The mean nearest-neighbour distance and maximum zone-centre phonon frequency without LO shift given here for 6 crystals of space group P4/mmm that contain bismuth were obtained by calculation, using PBE as implemented in SIESTA. The mean atomic mass depends only on the formula and is listed for reference, not as a calculated result.

```
crystal    mean nearest-neighbour distance (Å)  mean atomic mass (u)  max. phonon at Γ, no LO shift (cm⁻¹)
Sr2NbBiO6                               2.2525                    57                                   748
TaPb2BiO6                               2.2463                    90                                   718
Sc2BiBrO4                               2.2011                    55                                   486
YCd4BiO4                                2.3622                    81                                   442
Li2MgBi                                 3.1192                    62                                   320
NaBi                                    3.4676                   116                                   164
```

The highest maximum zone-centre phonon frequency without LO shift in the table belongs to Sr2NbBiO6, at 748 cm⁻¹. The lowest belongs to NaBi, at 164 cm⁻¹. The maximum zone-centre phonon frequency without LO shift and the mean nearest-neighbour distance tend to run in opposite directions here: a higher maximum zone-centre phonon frequency without LO shift usually comes with a smaller mean nearest-neighbour distance. Compare Sr2NbBiO6 with Sc2BiBrO4. Although Sr2NbBiO6 has the higher maximum zone-centre phonon frequency without LO shift (748 cm⁻¹, against 486 cm⁻¹ for Sc2BiBrO4), its mean nearest-neighbour distance of 2.2525 Å is larger than the 2.2011 Å of Sc2BiBrO4.